Computed mean nearest-neighbour distance and band gap of crystals of space group Amm2 that contain tellurium

The table lists the mean nearest-neighbour distance and band gap of 10 crystals of space group Amm2 that contain tellurium, calculated with PBE in VASP.

| crystal | mean nearest-neighbour distance (Å) | band gap (eV) |
|---|---|---|
| Zn4TeS3 | 2.3991 | 0.633 |
| Ag2Au2TeSe | 2.6002 | 0.000 |
| Ga4In4TeSe6S | 2.6293 | 0.000 |
| CaZn3Te4 | 2.7180 | 1.084 |
| Li6SbPTe8 | 2.7197 | 0.000 |
| MgZnCd2Te4 | 2.7610 | 0.906 |
| Cd2TeSe | 2.7703 | 0.000 |
| Na6SbPTe8 | 2.8645 | 0.000 |
| K6SbPTe8 | 2.9584 | 0.323 |
| Rb6SbPTe8 | 3.0013 | 0.432 |

The band gap and the mean nearest-neighbour distance show no clear relation in this set. Separating the 3 crystals that contain zinc from the rest gives a mean band gap of 0.874 eV for this group and 0.108 eV for the remainder.